## Crystals of three elements: formation energy and volume per atom

The table lists the formation energy and volume per atom of 9 crystals of three elements, calculated with PBEsol in Quantum ESPRESSO. The mean atomic mass is not a calculated result but follows from the formula.

\begin{tabular}{lrrrr}
\hline
crystal & structure & mean atomic mass (u) & formation energy (eV/atom) & volume per atom (Å³) \\
\hline
HfWSi & Ima2 & 130 & -0.48 & 16.004 \\
Al4Bi3As & P-4m2 & 101 & 0.01 & 29.481 \\
Cd5HgS6 & Pm & 80 & -0.55 & 24.926 \\
TiMoGe & P-62m & 72 & -0.46 & 15.365 \\
Co3Ni3Pd & R3 & 66 & 0.03 & 11.065 \\
TiSnS4 & P-4m2 & 49 & -0.86 & 21.117 \\
ZnCr2O4 & I4\_1/amd & 33 & -1.91 & 10.110 \\
KNO3 & R3m & 20 & -1.12 & 15.223 \\
MgCO3 & R-3c & 17 & -2.13 & 9.323 \\
\hline
\end{tabular}

Al4Bi3As tops the table in volume per atom with 29.481 Å³, while MgCO3 is at the bottom with 9.323 Å³. A higher mean atomic mass tends to go with a larger volume per atom. One exception is HfWSi compared with Cd5HgS6: a higher mean atomic mass (130 u against 80 u), but a smaller volume per atom (16.004 Å³ against 24.926 Å³). The 3 crystals that contain oxygen have a mean volume per atom of 11.552 Å³, the others one of 19.660 Å³.